Band gap and ionisation energy of sheets that contain cadmium

For 9 sheets that contain cadmium we calculated the band gap and ionisation energy with PBE+D3(BJ), using VASP 6.6.1, and the results are collected in the following table.

```
crystal                      form  band gap (eV)  ionisation energy (eV)
CdCl2     turned 180°, Cl over Cd            3.7                     8.0
ZnCd3Cl8             single layer            4.0                     7.9
ZnCdCl4                  2 layers            3.9                     7.8
In2Cd2O5             single layer            0.9                     7.7
ZnCdBr4              single layer            3.3                     7.1
CdI2O6                   2 layers            3.3                     6.3
CdI2           parallel, I over I            2.3                     6.2
CaCdH4O4                 3 layers            2.7                     4.6
CdH2O2                   3 layers            1.9                     4.3
```

The ionisation energy spans from 4.3 eV for CdH2O2 to 8.0 eV for CdCl2. On the whole, the ionisation energy goes up with the band gap: where the band gap is larger, the ionisation energy tends to be higher too. The tendency does not hold everywhere. Compare CaCdH4O4 and In2Cd2O5: the band gap is 2.7 eV for CaCdH4O4 and 0.9 eV for In2Cd2O5, while the ionisation energy is 4.6 eV for CaCdH4O4 and 7.7 eV for In2Cd2O5, so the ionisation energy of CaCdH4O4 is lower.